Listed here are the mean nearest-neighbour distance, density of states near the Fermi level and density of 13 crystals that contain nitrogen, each value calculated with PBE in CP2K.

\begin{tabular}{lrrr}
\hline
crystal & mean nearest-neighbour distance (Å) & DOS within 0.2 eV of the Fermi level (states/eV per atom) & density (g/cm³) \\
\hline
ZrHf3CN3 (Pmm2) & 2.2672 & 0.29 & 11.783 \\
Zr2MoN3 (P-3m1) & 2.2393 & 0.52 & 7.765 \\
CsWN2F (P4/mmm) & 2.2381 & 0.41 & 8.003 \\
Hf2N (rutile) & 2.2301 & 0.43 & 13.291 \\
ZrMoCN (P4/mmm) & 2.2203 & 0.48 & 7.824 \\
GaInAsN (Pmm2) & 2.2155 & 0.24 & 5.776 \\
ZrHfTiN3 (P3m1) & 2.2107 & 0.35 & 8.884 \\
TaWN2 (Pmm2) & 2.2091 & 0.40 & 15.490 \\
Ti2Nb3N5 (P-6m2) & 2.1950 & 0.51 & 7.014 \\
Ta4Nb2N3 (C2/m) & 2.1511 & 0.39 & 13.098 \\
Ti3Mo2N5 (Immm) & 2.1051 & 0.43 & 6.847 \\
V2PNO (P2/m) & 2.0451 & 0.83 & 3.619 \\
B2SbN (P3m1) & 1.8011 & 0.24 & 5.274 \\
\hline
\end{tabular}

There is no clear tendency linking the density with the density of states near the Fermi level among these crystals. As is usual for PBE, the calculated volumes are slightly larger than measured, so the densities come out slightly low.